The mean nearest-neighbour distance and surface energy of films with (100) faces from calculation

The following table gives 13 films with (100) faces together with their mean nearest-neighbour distance and surface energy, as obtained from SevenNet-l3i5 calculations run in SevenNet 0.13.0.

| crystal | crystal structure | film | mean nearest-neighbour distance (Å) | surface energy (J/m²) |
|---|---|---|---|---|
| GdAl3Cu(100) | I4mm | 4.1 Å | 2.6079 | 1.243 |
| GeO2(100) | rutile | 11.2 Å | 1.8778 | 0.791 |
| Al2O3(100) | C2/m | 11.5 Å | 1.8008 | 0.635 |
| Ru2SiGe(100) | P2_1 | 9.6 Å | 2.4517 | 1.514 |
| NiPtGe2(100) | Pmn2_1 | 7.2 Å | 2.4185 | 1.057 |
| WMoN2(100) | Imm2 | 7.1 Å | 2.1125 | 1.677 |
| LaCu2Ge2(100) | I4/mmm | 8.5 Å | 2.5710 | 1.114 |
| FeAs2(100) | Pnnm | 13.1 Å | 2.3413 | 1.506 |
| LaAlO3(100) | I4/mcm | 8.1 Å | 1.9758 | 1.186 |
| AlGa2SbAs2(100) | Pmn2_1 | 6.2 Å | 2.4937 | 0.541 |
| MoP2(100) | Cmc2_1 | 9.4 Å | 2.2570 | 1.583 |
| Li3PSe2S2(100) | P-42_1m | 15.4 Å | 2.2699 | 0.178 |
| CoGe(100) | C2/m | 5.7 Å | 2.3624 | 1.577 |

The mean nearest-neighbour distance ranges from 1.8008 Å for Al2O3(100) up to 2.6079 Å for GdAl3Cu(100). In this table the surface energy and the mean nearest-neighbour distance show no clear relation to each other.